**Calculated net spin moment per atom, density and mean nearest-neighbour distance for crystals that contain lead**

Below are net spin moment per atom, density and mean nearest-neighbour distance of 6 crystals that contain lead. None of the values is measured. They were computed in VASP with PBEsol. Mean atomic mass is derived from the formula. It is not an output of the calculations.

| crystal | structure | net moment per atom (μB) | density (g/cm³) | mean nearest-neighbour distance (Å) | mean atomic mass (u) |
|---|---|---|---|---|---|
| CaMnPb | P4/nmm | 1.29 | 6.7 | 2.951 | 100.7 |
| MnCo3Sn3Pb | R3 | 0.34 | 10.3 | 2.595 | 99.4 |
| VPbSeO2 | P4/mmm | 0.21 | 7.9 | 2.231 | 73.8 |
| LaRu3Pb2 | P6/mmm | 0.10 | 11.5 | 2.808 | 142.8 |
| HfTi2PbO6 | P4/mmm | 0.00 | 8.3 | 2.069 | 57.7 |
| EuPb3 | P4/mmm | 0.00 | 11.3 | 3.424 | 193.4 |

Sorting by mean atomic mass roughly sorts by mean nearest-neighbour distance too. The crystals with a higher mean atomic mass mostly show a larger mean nearest-neighbour distance. Not every pair fits. For LaRu3Pb2, the mean atomic mass is 142.8 u, higher than the 100.7 u of CaMnPb. Its mean nearest-neighbour distance of 2.808 Å is smaller than the 2.951 Å of CaMnPb.